Mean nearest-neighbour distance, ionisation energy and minimum direct gap across a set of films that contain aluminium

The table gives calculated values of the mean nearest-neighbour distance, ionisation energy and minimum direct gap for 10 films that contain aluminium. The calculations were done in VASP with PBEsol.

```
crystal           crystal structure    film  mean nearest-neighbour distance (Å)  ionisation energy (eV)  minimum direct gap (eV)
Al2Ga2GeO8(001)                C2/m  22.9 Å                                 1.83                     6.8                    1.487
AlIn2Sb3(11-20)                P3m1   9.1 Å                                 2.74                     4.7                    1.038
Al2Ga2P3Cl3(100)                 C2  10.2 Å                                 2.34                     5.5                    1.495
Al2PN(010)                       Cm   5.2 Å                                 1.96                     5.5                    1.878
Al2GaSb3(100)                  Imm2   8.7 Å                                 2.65                     4.8                    0.748
Al2O3(0001)                    R-3c   4.3 Å                                 1.74                     5.6                    3.412
Al2CO(11-20)                  P-6m2   8.6 Å                                 1.94                     5.2                    2.439
AlIn4As5(100)                 I-4m2   8.5 Å                                 2.57                     5.0                    0.935
Al2GaP3(11-20)                 P3m1   7.7 Å                                 2.33                     5.6                    1.452
AlSb(110)               zinc blende  13.1 Å                                 2.66                     4.9                    1.148
```

The ionisation energy and the mean nearest-neighbour distance tend to move in opposite directions, so a higher ionisation energy usually comes with a smaller mean nearest-neighbour distance. Al2GaP3(11-20) departs from this tendency: its ionisation energy is higher than that of Al2CO(11-20) (5.6 eV against 5.2 eV), yet its mean nearest-neighbour distance is larger (2.33 Å against 1.94 Å). The mean nearest-neighbour distance ranges from 1.74 Å for Al2O3(0001) up to 2.74 Å for AlIn2Sb3(11-20).